**The band gaps of crystals of space group I4/m that contain oxygen**

Using LAK calculations run in VASP 6.6.1, the band gaps were determined for 12 crystals of space group I4/m that contain oxygen. The results are shown below. The crystal structures used here had been relaxed beforehand with r2SCAN. The mean atomic mass given in the table is not a calculated result but follows directly from the chemical formula.

```
crystal    band gap (eV)  mean atomic mass (u)
Sr2NiReO6           0.00                 51.61
Sr2RuSnO6           0.48                 49.10
Sr2NbPbO6           0.00                 57.13
Sr2ZrRuO6           0.00                 46.35
Lu2ScAlO6           4.24                 51.79
Sr2VIrO6            0.55                 51.44
Ca2TaInO6           4.80                 47.19
Sr2ZrSnO6           5.06                 48.12
Sr2TaInO6           5.10                 56.70
Sr2HfRuO6           0.00                 55.08
Sr2MgReO6           0.00                 48.17
TaInPb2O6           2.99                 80.62
```

Sr2ZrRuO6 and Ca2TaInO6 have almost the same mean atomic mass, 46.35 u and 47.19 u, yet their values of the band gap differ clearly, at 0.00 eV and 4.80 eV. The mean atomic mass and the band gap do not appear to be related in any consistent way for these crystals. For the 3 crystals that contain indium, the band gap averages 4.30 eV. The remaining entries average 1.15 eV.

It should be kept in mind that such calculations say nothing about whether each of these crystals can be made. Some are known only on paper.